Listed below are 6 crystals of space group I4/mmm with their elastic constant C13, volume per atom and Poisson's ratio. All values were calculated with r2SCAN, using VASP 6.6.1.

| crystal | C13 (GPa) | volume per atom (Å³) | Poisson's ratio |
|---|---|---|---|
| InAu2 | 96.5 | 19.405 | 0.4381 |
| HfH2 | 125.3 | 8.559 | 0.4229 |
| BaCu2S2 | 45.3 | 19.098 | 0.2930 |
| Al4Co2AgRu | 140.4 | 12.821 | 0.2642 |
| ZrCo2Si2 | 124.2 | 13.283 | 0.2416 |
| NbAl5Ni2 | 100.5 | 13.756 | 0.2306 |

As a rule, though with exceptions, a crystal with a larger volume per atom here has a lower elastic constant C13. InAu2 and BaCu2S2 are an exception. The volume per atom of InAu2, 19.405 Å³, exceeds that of BaCu2S2, 19.098 Å³, yet the elastic constant C13 of InAu2 is higher: 96.5 GPa against 45.3 GPa. InAu2 (19.405 Å³) and BaCu2S2 (19.098 Å³) are close in volume per atom, yet their elastic constant C13 values, 96.5 GPa and 45.3 GPa, differ clearly. At the top of the range in volume per atom stands InAu2, with 19.405 Å³. At the bottom stands HfH2, with 8.559 Å³.